### Computed formation energy and mean nearest-neighbour distance for crystals of space group Imm2

Below are 12 crystals of space group Imm2. Their formation energy and mean nearest-neighbour distance were calculated with PET-MAD-S 1.6+D3(BJ). The program was UPET 0.3.1. The mean atomic mass is not a result of the calculations. It follows from the formula.

| crystal | formation energy (eV/atom) | mean nearest-neighbour distance (Å) | mean atomic mass (u) |
|---|---|---|---|
| YScGaN3 | -1.4406 | 2.184 | 41 |
| AlGaIn6Sb6P2 | -0.2224 | 2.602 | 99 |
| AlB7N8 | -1.1507 | 1.474 | 13 |
| MgCd4Se4S | -0.9191 | 2.584 | 82 |
| Al2GaAs2P | -0.5733 | 2.388 | 51 |
| YSc2Al2N5 | -1.7393 | 2.124 | 30 |
| Y2Sc3In2N7 | -1.5505 | 2.282 | 46 |
| Ga3Sb2As | -0.2770 | 2.516 | 88 |
| TaNbBi2 | 0.3237 | 2.850 | 173 |
| NbReMo2S8 | -1.0469 | 2.404 | 61 |
| Mg5Hg2Te6Se | -0.8616 | 2.727 | 98 |
| Cd5Hg2Te6Se | -0.4649 | 2.771 | 129 |

TaNbBi2 has the largest mean nearest-neighbour distance, with 2.850 Å. AlB7N8 has the smallest, with 1.474 Å. Crystals with a larger mean nearest-neighbour distance mostly have a higher mean atomic mass as well. The tendency does not hold for MgCd4Se4S and Ga3Sb2As. The mean nearest-neighbour distance of MgCd4Se4S is 2.584 Å, that of Ga3Sb2As is 2.516 Å. The mean atomic mass of MgCd4Se4S is 82 u, that of Ga3Sb2As is 88 u, so it is lower for MgCd4Se4S.